### Calculated minimum direct gaps of crystals that contain molybdenum

We report the minimum direct gaps of 15 crystals that contain molybdenum, calculated at the LAK level with VASP. The crystal structures had previously been relaxed with PBEsol. The mean atomic mass listed in the table is obtained from the composition alone and not from the calculations.

| crystal | structure | mean atomic mass (u) | minimum direct gap (eV) |
|---|---|---|---|
| WMoO6 | I4/mmm | 47 | 0.645 |
| WMoO6 | P4mm | 47 | 0.646 |
| W3MoO12 | P4/mmm | 52 | 0.703 |
| WMoO6 | Cmcm | 47 | 0.738 |
| W3MoO12 | Amm2 | 52 | 0.875 |
| W2MoO9 | P4/mmm | 51 | 1.008 |
| HfMoO5 | I4mm | 51 | 1.419 |
| Na2MoSiO6 | R-3 | 27 | 1.956 |
| Na2HfMoO6 | R3 | 42 | 2.325 |
| Na2ZrMoO6 | R3 | 33 | 2.515 |
| CaMoSnO6 | P312 | 39 | 2.712 |
| Li4CrMoO8 | Amm2 | 22 | 3.167 |
| CaTiMoO6 | P312 | 31 | 3.247 |
| CaHfMoO6 | P312 | 46 | 3.254 |
| CaZrMoO6 | P312 | 36 | 3.270 |

Values of the minimum direct gap range from 0.645 eV for WMoO6 (I4/mmm) to 3.270 eV for CaZrMoO6. A higher mean atomic mass is, for the most part, accompanied by a smaller minimum direct gap. CaHfMoO6 and Na2MoSiO6 run counter to this tendency. The mean atomic mass of CaHfMoO6 (46 u) exceeds that of Na2MoSiO6 (27 u), whereas the minimum direct gap of CaHfMoO6 (3.254 eV) is larger than that of Na2MoSiO6 (1.956 eV). Along the series CaTiMoO6 3.247 eV, CaZrMoO6 3.270 eV, CaHfMoO6 3.254 eV, in which a single element is replaced by the one below it in its group, the minimum direct gap does not change monotonically. The mean minimum direct gap is 0.769 eV for the 6 crystals that contain tungsten and 2.652 eV for all others.